## A table of surface energy and mean nearest-neighbour distance for films that contain aluminium

The 16 films that contain aluminium in the following table are characterised by their surface energy and mean nearest-neighbour distance, each value being the result of a calculation with PET-OMat-S in UPET.

| crystal | crystal structure | film | surface energy (J/m²) | mean nearest-neighbour distance (Å) |
|---|---|---|---|---|
| TaAl(010) | Cmmm | 19.0 Å | 1.869 | 2.807 |
| YAlSi(110) | Cmcm | 11.2 Å | 1.321 | 2.717 |
| AlSb(10-10) | wurtzite | 15.1 Å | 0.479 | 2.672 |
| YMnAl(100) | P4/nmm | 10.5 Å | 1.312 | 2.627 |
| Al2SbAs(010) | Cm | 10.6 Å | 0.344 | 2.624 |
| GaAlAs2(110) | P4/mmm | 5.4 Å | 0.221 | 2.549 |
| AlNiPdBi(100) | Pmn2_1 | 8.3 Å | 0.955 | 2.520 |
| Al2Ni(100) | C2/m | 6.3 Å | 1.395 | 2.512 |
| Al3CoCuRu(010) | Amm2 | 4.1 Å | 1.770 | 2.485 |
| AlRu(001) | P2_13 | 9.5 Å | 1.992 | 2.485 |
| Ga3AlAs4(010) | Cm | 10.2 Å | 0.522 | 2.466 |
| AlNiPtAs(100) | Pmn2_1 | 5.6 Å | 1.134 | 2.403 |
| Al3AsP2(11-20) | P3m1 | 3.9 Å | 0.646 | 2.330 |
| ScAlN2(110) | P4/mmm | 8.6 Å | 0.983 | 2.078 |
| AlN(11-20) | P6_3/mmc | 16.5 Å | 2.001 | 1.901 |
| Al2O3(001) | C2/m | 16.5 Å | 1.463 | 1.785 |

In this table the surface energy does not follow the mean nearest-neighbour distance in any evident manner. AlNiPdBi(100) and Al3CoCuRu(010) have nearly the same mean nearest-neighbour distance, 2.520 Å and 2.485 Å, but their surface energies differ clearly, at 0.955 J/m² and 1.770 J/m².